Results for crystals that contain selenium: formation energy, volume per atom and density

Calculations with PET-OMat-S in UPET 0.3.1 were carried out for 13 crystals that contain selenium. The table gives the resulting formation energy, volume per atom and density. The column for mean atomic mass is computed from the formula of each crystal and is independent of the method used.

| crystal | structure | formation energy (eV/atom) | mean atomic mass (u) | volume per atom (Å³) | density (g/cm³) |
|---|---|---|---|---|---|
| MgPb2Te2Se | I4mm | -0.5748 | 129 | 30.9 | 6.932 |
| Sn2Pb2Se3S | I4/mmm | -0.4889 | 115 | 28.3 | 6.759 |
| SbSe | NiAs type | 0.0036 | 100 | 25.9 | 6.438 |
| Ga2Sb2Te4SeS | Imm2 | -0.0851 | 100 | 27.6 | 6.039 |
| Sn6Se5S | C2/m | -0.4345 | 95 | 27.3 | 5.772 |
| MgPbSeC | R3m | 0.5512 | 81 | 23.6 | 5.672 |
| Al2GaInTe3Se | Immm | -0.2525 | 88 | 25.8 | 5.625 |
| MnCdSeS | R3m | -0.4549 | 70 | 20.6 | 5.615 |
| CuSbSe2 | R3m | -0.0293 | 86 | 26.6 | 5.362 |
| CuAg3P4Se4 | Pm | -0.0720 | 69 | 22.5 | 5.090 |
| Ge4Se5S3 | C2 | -0.2793 | 65 | 28.4 | 3.811 |
| Al2Se3 | P6_1 | -0.8409 | 58 | 25.7 | 3.762 |
| NaLi2TiCuSe4 | P-42m | -1.0423 | 52 | 25.1 | 3.410 |

At the two ends of the range in density are NaLi2TiCuSe4, with 3.410 g/cm³, and MgPb2Te2Se, with 6.932 g/cm³. A higher density mostly goes together with a higher mean atomic mass in this table. Not every pair follows the trend, however. MgPbSeC has a higher density than Al2GaInTe3Se, with 5.672 g/cm³ compared with 5.625 g/cm³, but its mean atomic mass of 81 u is lower than the 88 u of Al2GaInTe3Se. For the 3 crystals that contain lead, the density averages 6.454 g/cm³. The corresponding figure for the other crystals is 5.092 g/cm³.